Computed values of gap between filled and empty levels and change in volume per atom: cobalt-doped crystals

The table lists gap between filled and empty levels and change in volume per atom for 8 cobalt-doped crystals, calculated with rVV10 in the unnamed code.

```
crystal  crystal structure                      defect  gap between filled and empty levels (eV)  change in volume (%)
SnSe2            CdI2 type  Co-doped, cell of 27 atoms                                      0.00                -3.205
HfS2             CdI2 type  Co-doped, cell of 27 atoms                                      0.00                -3.568
SnS2             CdI2 type  Co-doped, cell of 27 atoms                                      0.00                -4.984
GaSe                 P-6m2  Co-doped, cell of 32 atoms                                      0.05                -1.403
GeSe                  Pnma  Co-doped, cell of 32 atoms                                      0.17                -0.482
NiO2             CdI2 type  Co-doped, cell of 54 atoms                                      0.25                -0.148
Sb2S3                 Pnma  Co-doped, cell of 40 atoms                                      0.62                -1.169
CrCl3                  R-3  Co-doped, cell of 32 atoms                                      1.24                -0.976
```

The table shows a tendency for the gap between filled and empty levels to be larger in crystals whose change in volume per atom is larger. The tendency does not hold in every case. Compare Co-doped GeSe and Co-doped Sb2S3: the former has the larger change in volume per atom (-0.482 % against -1.169 %), but its gap between filled and empty levels is smaller (0.17 eV against 0.62 eV). The 3 crystals that contain sulfur have a mean change in volume per atom of -3.240 %, the remaining ones a mean of -1.243 %. The change in volume per atom is largest for Co-doped NiO2 (-0.148 %) and smallest for Co-doped SnS2 (-4.984 %).